### Data on films with (100) faces: work function and density of states near the Fermi level

The table below gives the work function and density of states near the Fermi level of 15 films with (100) faces, calculated with PBEsol in SIESTA. The structures used had previously been relaxed with r2SCAN.

```
crystal          crystal structure    film  work function (eV)  DOS within 0.2 eV of the Fermi level (states/eV per atom)
Cu2GeSe3(100)                 Imm2   6.0 Å                5.20                                                        0.5
Ni2PtRu3(100)                 Pmma   7.4 Å                4.91                                                        1.7
Cu2As(100)                  P4/nmm   7.5 Å                4.81                                                        0.5
Cu2SiTe3(100)                 Imm2   8.4 Å                4.81                                                        0.2
Al3Ru4Mo(100)               I4/mmm  10.6 Å                4.78                                                        0.7
Pd8Mo(100)                  I4/mmm   8.2 Å                4.78                                                        1.2
W2MoSi4Ge2(100)               Fmm2   4.6 Å                4.64                                                        0.6
NbNi3(100)                    Pmmn   8.4 Å                4.60                                                        0.7
Ti2NiPtSi2(100)             Pmn2_1   5.6 Å                4.27                                                        1.0
Al4CuRu(100)                  I422   5.9 Å                4.15                                                        0.6
TiNbSi2Ge2(100)                 C2   8.5 Å                4.15                                                        0.5
HfVSi(100)                  P4/nmm   9.1 Å                3.76                                                        0.9
TaW(100)                      Cmmm   6.4 Å                3.37                                                        1.6
Lu2Pd2Pb(100)               P4/mbm   7.7 Å                3.21                                                        0.6
LaTiO3(100)                   Pnma   8.4 Å                2.39                                                        0.5
```

The density of states near the Fermi level ranges from 0.2 states/eV per atom for Cu2SiTe3(100) to 1.7 states/eV per atom for Ni2PtRu3(100). There is no evident connection here between work function and density of states near the Fermi level.